Mean nearest-neighbour distance and surface energy of films with (110) faces

Below are calculated mean nearest-neighbour distance and surface energy for 7 films with (110) faces. Method: MACE-MPA-0, program: MACE.

```
crystal     crystal structure    film  mean nearest-neighbour distance (Å)  surface energy (J/m²)
BaTe(110)           rock salt   9.8 Å                               3.4189                    0.5
CdTe(110)           rock salt   6.4 Å                               2.9936                    0.3
Ta2N(110)            I4_1/amd   6.2 Å                               2.0538                    2.3
InSb(110)         zinc blende  14.1 Å                               2.8447                    0.4
AlCo(110)           CsCl type  14.1 Å                               2.4435                    2.1
SrSi2(110)           I4_1/amd   7.8 Å                               2.6008                    0.7
NiGe(110)                Pnma   7.2 Å                               2.3236                    1.4
```

On the whole, mean nearest-neighbour distance goes down as surface energy goes up: where the surface energy is higher, the mean nearest-neighbour distance tends to be smaller. BaTe(110) and CdTe(110) go against this. BaTe(110) has the higher surface energy of the two (0.5 J/m² against 0.3 J/m²), yet its mean nearest-neighbour distance is larger: 3.4189 Å against 2.9936 Å. Of all the crystals here, CdTe(110) has the lowest surface energy, 0.3 J/m², and Ta2N(110) the highest, 2.3 J/m².